GPAW 26.7.0 calculations with r2SCAN+D3(BJ) give the mean nearest-neighbour distances listed here for 15 crystals of space group P-6m2. The atomic mass column is taken from the chemical formula alone.

| crystal | mean nearest-neighbour distance (Å) | mean atomic mass (u) |
|---|---|---|
| BaAlSi | 2.85 | 64.1 |
| InTe | 2.81 | 121.2 |
| In2TeSe | 2.73 | 109.1 |
| YTaSe4 | 2.72 | 97.6 |
| TaTeS | 2.63 | 113.5 |
| WSnSe2S2 | 2.56 | 87.4 |
| Al2TeSe | 2.55 | 65.1 |
| Ga2TeSe | 2.50 | 86.5 |
| NbReSe2S2 | 2.49 | 83.5 |
| WSeS | 2.46 | 98.3 |
| Zn2PCl | 2.42 | 49.3 |
| Zn2PF | 2.33 | 45.2 |
| ZnGeN2 | 1.86 | 41.5 |
| B4SbN3 | 1.72 | 25.9 |
| B6PN5 | 1.53 | 13.8 |

The largest mean nearest-neighbour distance belongs to BaAlSi (2.85 Å), the smallest to B6PN5 (1.53 Å). Crystals with a larger mean nearest-neighbour distance mostly have a higher mean atomic mass as well. The trend fails for BaAlSi against WSeS. Mean nearest-neighbour distance: 2.85 Å and 2.46 Å. Mean atomic mass: 64.1 u and 98.3 u. So BaAlSi has the larger mean nearest-neighbour distance, yet its mean atomic mass is lower. WSeS and Zn2PCl have nearly the same mean nearest-neighbour distance, 2.46 Å and 2.42 Å, but their mean atomic mass differs clearly: 98.3 u against 49.3 u.